The maximum shift of a host atom, maximum gap near the Fermi level and outward shift of the neighbours of point defects in crystals that contain nitrogen compared

Consider the 9 point defects in crystals that contain nitrogen in the table below, whose maximum shift of a host atom, maximum gap near the Fermi level and outward shift of the neighbours have been obtained from PBEsol calculations run in the unnamed plane-wave code.

| crystal | crystal structure | defect | max. shift of a host atom (Å) | max. gap near the Fermi level (eV) | mean outward shift of neighbours (Å) |
|---|---|---|---|---|---|
| ScInN2 | P4/mmm | N vacancy (next to 4 In and 2 Sc), cell of 31 atoms | 0.14 | 0.382 | 0.02 |
| ScAl2InN4 | P3m1 | Sc-on-Al antisite (site 2 of 2), cell of 32 atoms | 0.13 | 1.626 | 0.11 |
| GaInN2 | P-4m2 | Ga vacancy, −0.5% biaxial strain in the (001) plane, cell of 31 atoms | 0.32 | 0.216 | 0.32 |
| ScAl2N3 | P6_3mc | N vacancy (next to 4 Al), cell of 47 atoms | 0.06 | 2.144 | 0.00 |
| ScAl3Ga2N6 | Cm | Sc-on-Ga antisite (site 1 of 2), cell of 36 atoms | 0.13 | 3.253 | 0.09 |
| GaAlN2 | R3m | N vacancy (next to 3 Al and 1 Ga), cell of 27 atoms | 0.06 | 2.518 | -0.02 |
| Hf2N2O | C2/m | Hf vacancy (next to 4 N and 2 O), cell of 29 atoms | 0.80 | 1.458 | 0.21 |
| YScInN3 | P3m1 | In-on-Sc antisite (site 1 of 2), cell of 36 atoms | 0.09 | 1.137 | 0.06 |
| Sc3AlGaN5 | Cm | N vacancy (next to 1 Al and 5 Sc), cell of 29 atoms | 0.09 | 0.395 | 0.07 |

- Of all the crystals in the table, the Ga vacancy in GaInN2 has the largest outward shift of the neighbours, 0.32 Å, and the N vacancy in GaAlN2 the smallest, -0.02 Å.
- There is a general tendency for the outward shift of the neighbours to be larger in crystals whose maximum shift of a host atom is larger, even if not every pair follows it.
- The N vacancy in ScInN2 and the N vacancy in Sc3AlGaN5 go against this tendency. The N vacancy in ScInN2 has the larger maximum shift of a host atom (0.14 Å against 0.09 Å), yet its outward shift of the neighbours is smaller: 0.02 Å against 0.07 Å.